Listed below are 9 crystals that contain tin together with their mean nearest-neighbour distance and density. These values were obtained from calculations with r2SCAN performed in VASP 6.6.1. Unlike the other columns, the mean atomic mass was derived from the formula of each crystal rather than calculated.

```
crystal     structure  mean nearest-neighbour distance (Å)  density (g/cm³)  mean atomic mass (u)
SnO2           P3_221                                1.950             5.04                  50.2
BaSrHfSnO6       R-3m                                2.223             7.35                  61.8
Si3Ge5SnPb         P1                                2.457             5.28                  77.3
GeSn3Se4         Imma                                2.689             5.63                  93.1
K2Sn2Se5         C2/c                                2.725             4.28                  78.9
Zn3Ag3Sn2          Pm                                2.736             8.32                  94.6
Au5Pd3Sn8       P-3m1                                2.782            10.76                 140.9
Sn5Se3S2         C2/m                                2.933             5.69                  89.5
Ba3Sn2       P4_32_12                                3.336             5.37                 129.9
```

The mean nearest-neighbour distance and the mean atomic mass tended to rise together: where the mean nearest-neighbour distance was larger, the mean atomic mass was usually higher as well. An exception to this tendency was Sn5Se3S2: its mean nearest-neighbour distance was larger than that of Zn3Ag3Sn2 (2.933 Å against 2.736 Å), yet its mean atomic mass was lower (89.5 u against 94.6 u). The largest mean nearest-neighbour distance in the table was found for Ba3Sn2 (3.336 Å), the smallest for SnO2 (1.950 Å). A similar mean nearest-neighbour distance did not imply a similar mean atomic mass: Zn3Ag3Sn2 and Au5Pd3Sn8, with 2.736 Å and 2.782 Å, had a mean atomic mass of 94.6 u and 140.9 u respectively.